Minimum optical phonon frequency and elastic constant C12 across crystals that contain indium

The table below lists minimum optical phonon frequency and elastic constant C12 for 18 crystals that contain indium. All values were calculated with MACE-MPA-0 in MACE 0.3.16.

| crystal | structure | min. optical phonon at Γ (cm⁻¹) | C12 (GPa) |
|---|---|---|---|
| InPbSe2 | P4/mmm | 32 | 44 |
| In4Au | I4_1/a | 37 | 31 |
| Th2InH4 | I4/mcm | 41 | 63 |
| In7Ag4Sn | P-43m | 49 | 35 |
| InBSb2 | P3m1 | 55 | 24 |
| GaInS3 | R32 | 58 | 78 |
| Ti2InGe | P6_3/mmc | 63 | 82 |
| In4CuPd | I422 | 64 | 58 |
| Sc2GaIn2N5 | R3m | 71 | 124 |
| ZrIn3N4 | Pm-3m | 79 | 120 |
| Ti4AlInP2 | P-6m2 | 81 | 83 |
| InNiAgAu | F-43m | 90 | 116 |
| Ga4InP5 | I-4 | 91 | 51 |
| InFeNiO4 | R3m | 93 | 117 |
| ZrZn2In | P4/mmm | 101 | 70 |
| InNi6Sn | P4/mmm | 108 | 128 |
| La2GaInO6 | R3 | 113 | 116 |
| ScAl2InN4 | I-4 | 173 | 128 |

Crystals with a higher minimum optical phonon frequency mostly have a higher elastic constant C12 as well. It is a tendency, not a strict rule. Compare ZrZn2In with Sc2GaIn2N5. ZrZn2In has the higher minimum optical phonon frequency of the two, 101 cm⁻¹ against 71 cm⁻¹. Its elastic constant C12 is still lower, 70 GPa against 124 GPa. InNiAgAu and Ga4InP5 have nearly the same minimum optical phonon frequency, 90 cm⁻¹ and 91 cm⁻¹. Their elastic constant C12 differs clearly, 116 GPa against 51 GPa. Averaged over the 3 crystals that contain nitrogen, the elastic constant C12 is 124 GPa. For the rest it is 73 GPa.